Results for crystals that contain phosphorus: density, band gap and mean nearest-neighbour distance

For 13 crystals that contain phosphorus, density, band gap and mean nearest-neighbour distance were calculated with r2SCAN+D3(BJ) in the unnamed plane-wave code and are given in the table.

| crystal | density (g/cm³) | band gap (eV) | mean nearest-neighbour distance (Å) |
|---|---|---|---|
| Sn6As3P (R-3m) | 5.44 | 0.0 | 2.84 |
| BaCdPF (P4/nmm) | 5.63 | 1.5 | 2.66 |
| HfP (P6_3/mmc) | 9.82 | 0.0 | 2.58 |
| InP (zinc blende) | 4.76 | 1.1 | 2.55 |
| AlInAsP (P3m1) | 4.30 | 1.4 | 2.47 |
| AlGa2In3P6 (C2) | 4.26 | 1.7 | 2.41 |
| AlInP2 (F-43m) | 3.72 | 1.6 | 2.41 |
| AlInP2 (R3m) | 3.72 | 1.7 | 2.40 |
| Al2GaAs2P (Cm) | 3.88 | 1.7 | 2.39 |
| Al3Ga2InP6 (P31m) | 3.44 | 1.9 | 2.37 |
| Cu2WP2Cl2 (Fmm2) | 4.84 | 0.4 | 2.26 |
| Ca2PN3 (Cmce) | 3.44 | 3.1 | 1.90 |
| PH2C8SF3 (P-1) | 1.97 | 1.6 | 1.34 |

Where the mean nearest-neighbour distance was larger, the density was mostly higher too. The comparison of AlInP2 (F-43m) with Cu2WP2Cl2 ran the other way. With 2.41 Å against 2.26 Å, AlInP2 (F-43m) had the larger mean nearest-neighbour distance, yet its density of 3.72 g/cm³ was lower than the 4.84 g/cm³ of Cu2WP2Cl2. Although HfP and InP were close in mean nearest-neighbour distance (2.58 Å, 2.55 Å), their density was not: 9.82 g/cm³ for HfP, 4.76 g/cm³ for InP.